Crystals that contain lithium: density and mean nearest-neighbour distance

For 14 crystals that contain lithium, the table gives the density and mean nearest-neighbour distance as obtained from PET-OMat-S+D3(BJ) calculations carried out with UPET 0.3.1. The mean atomic mass in the table is not a result of the calculations but follows directly from the chemical formula.

```json
[
  {"crystal": "Na3LiGe4 (Pnma)", "density (g/cm³)": 3.39, "mean nearest-neighbour distance (Å)": 2.7425, "mean atomic mass (u)": 46},
  {"crystal": "BaLiH3 (cubic perovskite)", "density (g/cm³)": 3.97, "mean nearest-neighbour distance (Å)": 2.1388, "mean atomic mass (u)": 29},
  {"crystal": "LiSbS2 (R-3m)", "density (g/cm³)": 4.11, "mean nearest-neighbour distance (Å)": 2.6657, "mean atomic mass (u)": 48},
  {"crystal": "LiNbO2 (P6_3/mmc)", "density (g/cm³)": 5.75, "mean nearest-neighbour distance (Å)": 2.1102, "mean atomic mass (u)": 33},
  {"crystal": "CaLiCrF6 (P-31c)", "density (g/cm³)": 3.14, "mean nearest-neighbour distance (Å)": 1.9901, "mean atomic mass (u)": 24},
  {"crystal": "Li4TiO4 (Cmcm)", "density (g/cm³)": 2.65, "mean nearest-neighbour distance (Å)": 1.8742, "mean atomic mass (u)": 16},
  {"crystal": "Li2Sc2TeSe3 (R3m)", "density (g/cm³)": 3.64, "mean nearest-neighbour distance (Å)": 2.5541, "mean atomic mass (u)": 59},
  {"crystal": "LiNbO3 (R3c)", "density (g/cm³)": 4.58, "mean nearest-neighbour distance (Å)": 1.9263, "mean atomic mass (u)": 30},
  {"crystal": "Li3Bi (P6_3/mmc)", "density (g/cm³)": 4.89, "mean nearest-neighbour distance (Å)": 2.6889, "mean atomic mass (u)": 57},
  {"crystal": "LiScSe2 (R3m)", "density (g/cm³)": 3.44, "mean nearest-neighbour distance (Å)": 2.4952, "mean atomic mass (u)": 52},
  {"crystal": "LiInCl4 (R-3m)", "density (g/cm³)": 3.25, "mean nearest-neighbour distance (Å)": 2.4211, "mean atomic mass (u)": 44},
  {"crystal": "Cs2LiYCl6 (Fm-3m)", "density (g/cm³)": 3.36, "mean nearest-neighbour distance (Å)": 2.8107, "mean atomic mass (u)": 57},
  {"crystal": "Li2P3 (C2/m)", "density (g/cm³)": 1.97, "mean nearest-neighbour distance (Å)": 2.2604, "mean atomic mass (u)": 21},
  {"crystal": "LiAlI4 (P2_1/m)", "density (g/cm³)": 4.09, "mean nearest-neighbour distance (Å)": 2.5665, "mean atomic mass (u)": 90}
]
```

The mean nearest-neighbour distance and the mean atomic mass go roughly hand in hand: a larger mean nearest-neighbour distance usually comes with a higher mean atomic mass. The trend does not hold for Na3LiGe4 and Li2Sc2TeSe3. With 2.7425 Å, Na3LiGe4 has the larger mean nearest-neighbour distance (against 2.5541 Å for Li2Sc2TeSe3), but its mean atomic mass is lower: 46 u against 59 u.

One more exception involves Li2P3 and LiNbO3. If we compare the two, the mean nearest-neighbour distance of Li2P3 is larger, 2.2604 Å against 1.9263 Å. Its mean atomic mass, however, is lower: 21 u for Li2P3 and 30 u for LiNbO3. Of the crystals listed, Cs2LiYCl6 has the largest mean nearest-neighbour distance, 2.8107 Å, and Li4TiO4 the smallest, 1.8742 Å. With 2.5541 Å and 2.5665 Å, Li2Sc2TeSe3 and LiAlI4 are close in mean nearest-neighbour distance, yet their mean atomic mass is 59 u and 90 u respectively.